Surface energy, ionisation energy, electron affinity and mean nearest-neighbour distance for a set of films with (010) faces that contain oxygen

The table below lists the surface energy, ionisation energy, electron affinity and mean nearest-neighbour distance of 10 films with (010) faces that contain oxygen, as calculated with HSE06 in the unnamed plane-wave code.

<table>
<tr><th>crystal</th><th>crystal structure</th><th>film</th><th>surface energy (J/m²)</th><th>ionisation energy (eV)</th><th>electron affinity (eV)</th><th>mean nearest-neighbour distance (Å)</th></tr>
<tr><td>CuWO4(010)</td><td>P2/c</td><td>11.0 Å</td><td>0.87</td><td>9.139</td><td>6.335</td><td>1.839</td></tr>
<tr><td>Ga2O3(010)</td><td>Pbcn</td><td>7.5 Å</td><td>1.57</td><td>7.611</td><td>4.960</td><td>1.893</td></tr>
<tr><td>NbGaO4(010)</td><td>P2/c</td><td>16.7 Å</td><td>1.14</td><td>8.444</td><td>3.933</td><td>1.890</td></tr>
<tr><td>SrW2O6(010)</td><td>C2/m</td><td>8.8 Å</td><td>0.88</td><td>6.650</td><td>3.743</td><td>1.908</td></tr>
<tr><td>TaGaO4(010)</td><td>P2/c</td><td>16.7 Å</td><td>1.38</td><td>8.659</td><td>3.695</td><td>1.903</td></tr>
<tr><td>MgVO3(010)</td><td>Cmcm</td><td>10.1 Å</td><td>0.81</td><td>6.664</td><td>2.945</td><td>1.807</td></tr>
<tr><td>SrZnO2(010)</td><td>Pnma</td><td>5.0 Å</td><td>1.46</td><td>4.829</td><td>2.328</td><td>1.998</td></tr>
<tr><td>SrCa4O5(010)</td><td>C2/m</td><td>5.1 Å</td><td>1.65</td><td>3.936</td><td>1.439</td><td>2.291</td></tr>
<tr><td>CaO2(010)</td><td>C2/c</td><td>5.3 Å</td><td>1.42</td><td>3.864</td><td>1.152</td><td>1.734</td></tr>
<tr><td>Li2O(010)</td><td>Pnma</td><td>9.3 Å</td><td>0.84</td><td>4.678</td><td>0.910</td><td>1.875</td></tr>
</table>

Of the crystals listed, CuWO4(010) has the highest ionisation energy (9.139 eV), while CaO2(010) has the lowest ionisation energy (3.864 eV). On the whole, a larger electron affinity is accompanied by a higher ionisation energy, though some exceptions occur. Exceptions do occur. For Ga2O3(010), an electron affinity of 4.960 eV is found together with an ionisation energy of 7.611 eV, and for TaGaO4(010), an electron affinity of 3.695 eV together with an ionisation energy of 8.659 eV. Thus Ga2O3(010) has the larger electron affinity, but its ionisation energy is lower.